Calculated elastic constant C44, Young's modulus and minimum direct gap of crystals of three elements

The table below lists the elastic constant C44, Young's modulus and minimum direct gap of 8 crystals of three elements, all of which were calculated with SCAN in GPAW.

```
crystal         structure  C44 (GPa)  Young's modulus (GPa)  minimum direct gap (eV)
ZnBeS2              P-4m2         65                  126.2                     3.62
CaLiH3   cubic perovskite         51                  123.2                     2.90
ZrPtGe       half-Heusler         86                  197.8                     2.15
Li3AuO              Pm-3m         44                   92.2                     1.57
HfNiGe       half-Heusler         98                  242.4                     1.45
HfNiSi       half-Heusler         99                  249.4                     1.39
Na3AuO              Pm-3m         20                   58.2                     1.34
Rb3AuO              Pm-3m          7                   26.8                     0.30
```

The ranking by Young's modulus reproduces the ranking by elastic constant C44 exactly. Among these crystals, HfNiSi has the highest elastic constant C44, at 99 GPa, while Rb3AuO has the lowest, at 7 GPa.